Here we collect 14 point defects in crystals that contain magnesium and their distance to the site's neighbours and substitution energy. Every value was calculated with PBEsol, using VASP.

| crystal | crystal structure | defect | mean distance to neighbours (Å) | substitution energy (eV) |
|---|---|---|---|---|
| MgSc6CdC2 | Fm-3m | In-doped, cell of 40 atoms | 3.1639 | -2.07 |
| Mg5Au | R32 | Pt-doped, cell of 24 atoms | 2.9715 | -0.49 |
| Mg5Zn | P2/m | Li-doped, cell of 24 atoms | 3.0408 | -0.12 |
| MgAl2 | I4_1/amd | Zn-doped, +1.5% biaxial strain in the (001) plane, cell of 24 atoms | 2.6673 | -0.04 |
| MgZnTe2 | P-4m2 | Cd-doped, cell of 32 atoms | 2.8108 | -0.02 |
| MgGaAu | P-62m | Ag-doped, cell of 27 atoms | 2.7352 | 0.75 |
| MgTiB2O6 | R-3 | Sc-doped, cell of 40 atoms | 2.0914 | 1.29 |
| MgTiIn2N4 | P-6m2 | Cd-doped, cell of 32 atoms | 2.2173 | 1.53 |
| MgO2 | Pa-3 | Ba-doped, cell of 48 atoms | 2.5274 | 1.54 |
| MgZnSe2 | P3m1 | As-doped, −0.8% biaxial strain in the (0001) plane, cell of 36 atoms | 2.4642 | 2.33 |
| Mg3ZnO4 | Cmmm | Au-doped, cell of 32 atoms | 2.2772 | 4.94 |
| Mg2ZnO3 | Immm | Cl-doped, cell of 30 atoms | 2.3997 | 5.39 |
| MgNb2O6 | P-42_1m | Ir-doped, cell of 36 atoms | 1.9687 | 7.82 |
| Mg7ZnO8 | P2/m | As-doped, cell of 32 atoms | 2.3655 | 10.24 |

There is a rough trend that the substitution energy is lower where the distance to the site's neighbours is larger. Cl-doped Mg2ZnO3 and Sc-doped MgTiB2O6 do not follow this. The distance to the site's neighbours of Cl-doped Mg2ZnO3 is larger (2.3997 Å versus 2.0914 Å), but its substitution energy of 5.39 eV is higher than the 1.29 eV of Sc-doped MgTiB2O6. Likewise, As-doped MgZnSe2 has the larger distance to the site's neighbours when set against Cd-doped MgTiIn2N4 (2.4642 Å and 2.2173 Å), yet its substitution energy is higher, with 2.33 eV for As-doped MgZnSe2 and 1.53 eV for Cd-doped MgTiIn2N4.

These are neutral defects, with energies given for exchange of atoms with the pure elements.